### Table of density, maximum zone-centre phonon frequency without LO shift and mean nearest-neighbour distance for crystals of space group P6_3/mmc

The density, maximum zone-centre phonon frequency without LO shift and mean nearest-neighbour distance shown here for 10 crystals of space group P6_3/mmc come from rev-vdW-DF2 calculations run in CP2K 2026.2.

| crystal | density (g/cm³) | max. phonon at Γ, no LO shift (cm⁻¹) | mean nearest-neighbour distance (Å) |
|---|---|---|---|
| TaC | 12.32 | 702.4 | 2.134 |
| TaSn | 8.93 | 223.4 | 2.764 |
| TaSe2 | 8.32 | 259.3 | 2.611 |
| WS2 | 7.62 | 431.7 | 2.414 |
| GaC | 5.29 | 582.5 | 1.998 |
| TiSn | 5.06 | 257.0 | 2.746 |
| VC | 4.96 | 723.5 | 1.992 |
| KLiTe | 3.15 | 341.0 | 3.028 |
| AlC | 2.80 | 655.5 | 2.002 |
| BN | 2.29 | 1357.9 | 1.450 |

- At 1357.9 cm⁻¹, the maximum zone-centre phonon frequency without LO shift of BN is the highest maximum zone-centre phonon frequency without LO shift here. The lowest maximum zone-centre phonon frequency without LO shift is that of TaSn, at 223.4 cm⁻¹.
- In most cases, the crystals with a higher maximum zone-centre phonon frequency without LO shift show a smaller mean nearest-neighbour distance.
- Not every pair fits. The maximum zone-centre phonon frequency without LO shift of TaC is higher than that of GaC (702.4 cm⁻¹ against 582.5 cm⁻¹), and still the mean nearest-neighbour distance of TaC is larger (2.134 Å against 1.998 Å).